I ran PBEsol calculations in GPAW for 8 crystals that contain palladium, and the table gives the resulting density of states near the Fermi level and volume per atom.

```
crystal,DOS within 0.2 eV of the Fermi level (states/eV per atom),volume per atom (Å³)
CoPdPtSi3 (P4mm),0.52,12.9
Cu3Pd3Sb2 (I-4m2),0.51,15.1
NiCuPdSn (Pmm2),0.50,14.0
PdSi (zinc blende),0.43,19.5
InAgAuPd3 (P3m1),0.36,16.1
Ca2AgPd2 (Immm),0.33,21.3
CoPdSiGe (Pm),0.32,13.6
Pd2SiGe (P2_1),0.30,14.9
```

The volume per atom and the density of states near the Fermi level vary largely independently of each other in these data. The volume per atom ranges from 12.9 Å³ for CoPdPtSi3 to 21.3 Å³ for Ca2AgPd2.